The volume per atom and density of states near the Fermi level shown here were obtained from PBE calculations in VASP 6.6.1 for 8 crystals that contain sulfur. The column with the mean atomic mass was added from the formulas and was not an output of the calculations.

\begin{tabular}{lrrrr}
\hline
crystal & structure & mean atomic mass (u) & volume per atom (Å³) & DOS within 0.2 eV of the Fermi level (states/eV per atom) \\
\hline
KTaS3 & cubic perovskite & 63 & 23.04 & 0.344 \\
ZnPb2TeS2 & I4mm & 112 & 29.09 & 0.201 \\
TaBiS2 & R-3m & 114 & 20.46 & 0.647 \\
InAuS2 & P3m1 & 94 & 26.89 & 0.176 \\
Mg4As2S & P4/mmm & 40 & 22.21 & 0.411 \\
MnS & rock salt & 43 & 16.55 & 0.511 \\
GaCuSeS & P3m1 & 61 & 21.38 & 0.258 \\
CaMnSO & Pmmm & 36 & 17.56 & 0.353 \\
\hline
\end{tabular}

TaBiS2 came out with the highest density of states near the Fermi level, 0.647 states/eV per atom, and InAuS2 with the lowest density of states near the Fermi level, 0.176 states/eV per atom. Crystals with a larger volume per atom tended to have a lower density of states near the Fermi level. An exception to this was KTaS3: its volume per atom (23.04 Å³) was larger than that of GaCuSeS (21.38 Å³), but its density of states near the Fermi level (0.344 states/eV per atom) was higher than that of GaCuSeS (0.258 states/eV per atom).